Results for crystals that contain lithium: mean nearest-neighbour distance and density

The following table contains calculated mean nearest-neighbour distance and density for 15 crystals that contain lithium. The calculations were done with PET-MAD-S 1.6 in UPET 0.3.1.

| crystal | mean nearest-neighbour distance (Å) | density (g/cm³) |
|---|---|---|
| LiAu (P2/m) | 2.6577 | 10.8 |
| LiCdPdSn (F-43m) | 2.8323 | 8.2 |
| LiLaHf3PbO9 (P3m1) | 2.0781 | 8.2 |
| LiBi (P4/mmm) | 3.1878 | 7.5 |
| RbLiTa2O6 (R32) | 2.1156 | 7.3 |
| LiAuS (P6_3/mmc) | 2.6176 | 7.2 |
| LiAg (P4/mmm) | 2.7266 | 6.1 |
| Li2CuGe (F-43m) | 2.5559 | 4.8 |
| Li2ScTaS4 (P2/m) | 2.5349 | 4.5 |
| LiY6Al (P-6m2) | 3.3242 | 4.2 |
| KLiAgI3 (Pmm2) | 2.9437 | 4.2 |
| Li3ZnSn (R3m) | 2.7387 | 4.1 |
| Li8GeSnO8 (Amm2) | 1.8842 | 3.5 |
| CaLi4B2O6 (Pnnm) | 1.6262 | 2.4 |
| Li3Al2 (R-3m) | 2.7276 | 1.5 |

Within this set, the density and the mean nearest-neighbour distance vary without any evident connection.